**Density and mean nearest-neighbour distance of crystals that contain caesium from calculation**

Listed below are 11 crystals that contain caesium with their density and mean nearest-neighbour distance, all calculated with MACE-MPA-0 in MACE.

| crystal | density (g/cm³) | mean nearest-neighbour distance (Å) |
|---|---|---|
| CsCuH4SO5 (Cm) | 3.096 | 1.45 |
| CsNiP3O9 (R3) | 3.066 | 1.68 |
| Cs2TaNbO6 (P4/mmm) | 7.309 | 2.25 |
| CsTlBi2O4 (C2) | 6.399 | 2.30 |
| CsAsO2 (P6_3/mmc) | 5.755 | 2.46 |
| CsYNi4As4 (C2/m) | 5.959 | 2.50 |
| CsAgGe2Cl6 (P4/mmm) | 3.498 | 2.77 |
| CsCdBr3 (cubic perovskite) | 4.478 | 3.06 |
| Cs3AgO (P6_3/mmc) | 4.158 | 3.10 |
| CsCdIBr2 (P4/mmm) | 4.548 | 3.11 |
| Cs3BrO (Pm-3m) | 4.098 | 3.17 |

Values of density range from 3.066 g/cm³ for CsNiP3O9 up to 7.309 g/cm³ for Cs2TaNbO6. Sorted by density, the crystals fall in no recognizable order of mean nearest-neighbour distance.